We calculated the volume per atom and density of 11 crystals of space group C2 with rev-vdW-DF2, running the calculations in VASP 6.6.1. The table gathers the results. The mean atomic mass was not calculated in the usual sense. You can get it from the formula alone.

| crystal | volume per atom (Å³) | density (g/cm³) | mean atomic mass (u) |
|---|---|---|---|
| LiVP2Se6 | 22.629 | 4.36 | 59 |
| NiSiP2Se6 | 22.020 | 4.69 | 62 |
| MnNiP2S6 | 18.976 | 3.22 | 37 |
| SiGe3P4Br4 | 28.101 | 3.40 | 57 |
| AgWP2Se6 | 24.077 | 5.71 | 83 |
| NiSnP2Se6 | 24.149 | 4.90 | 71 |
| SiGeP2Br2 | 28.331 | 3.15 | 54 |
| VCuP2Se6 | 22.084 | 4.89 | 65 |
| NiGeP2Se6 | 23.152 | 4.78 | 67 |
| TiMnIr2Br12 | 27.149 | 5.53 | 90 |
| NiRhAs2Se6 | 21.829 | 5.97 | 79 |

It is worth checking whether volume per atom and density are related. In this table they show no clear connection. Density is simply mass per volume, here the mean atomic mass divided by the volume per atom. With u and Å³ as units, multiplying by 1.6605 gives the density in g/cm³. The 3 crystals that contain bromine have a mean volume per atom of 27.860 Å³. For the others the mean is 22.364 Å³. Of all the crystals listed, SiGeP2Br2 has the largest volume per atom and MnNiP2S6 the smallest volume per atom, with 28.331 Å³ and 18.976 Å³.